# Calculated values of maximum zone-centre phonon frequency without LO shift, volume per atom, formation energy and minimum optical phonon frequency, crystals of two elements

Below are the maximum zone-centre phonon frequency without LO shift, volume per atom, formation energy and minimum optical phonon frequency of 12 crystals of two elements. All values come from optB88-vdW calculations run in SIESTA 5.4.2.

```
crystal     structure  max. phonon at Γ, no LO shift (cm⁻¹)  volume per atom (Å³)  formation energy (eV/atom)  min. optical phonon at Γ (cm⁻¹)
BaI2             R-3m                                   114                49.251                     -2.3231                             26.6
PbI2             R-3m                                   126                42.984                     -1.1217                             17.4
Bi3As              Cm                                   151                33.279                      0.0586                             33.1
SiSn         wurtzite                                   342                28.576                      0.1703                             38.8
Na2Zn          I4/mcm                                   276                25.203                      0.0047                             79.4
IrPb           P6/mmm                                   158                22.511                      0.4038                           -102.7
RhPb           P6/mmm                                   193                22.102                     -0.0059                            -74.9
AsP3               Cm                                   424                21.426                      0.0422                            104.1
V2Co     antifluorite                                   256                14.168                      0.2999                            216.5
ZrO2         P4_2/nmc                                   633                11.502                     -3.7986                             91.0
MoN         NiAs type                                   608                10.198                     -0.7995                            147.4
BN               Fmm2                                  1367                 8.885                     -1.6071                            713.2
```

At 1367 cm⁻¹, the maximum zone-centre phonon frequency without LO shift of BN is the highest in the set. The maximum zone-centre phonon frequency without LO shift of BaI2, 114 cm⁻¹, is the lowest. Ranked by maximum zone-centre phonon frequency without LO shift, the crystals largely fall in the reverse order in volume per atom, but the match is not exact. SiSn is an exception to this: its maximum zone-centre phonon frequency without LO shift is higher than that of RhPb (342 cm⁻¹ against 193 cm⁻¹), yet its volume per atom is larger (28.576 Å³ against 22.102 Å³). In the phonon frequency table, a negative value stands for an imaginary frequency, which indicates that the structure is unstable as given.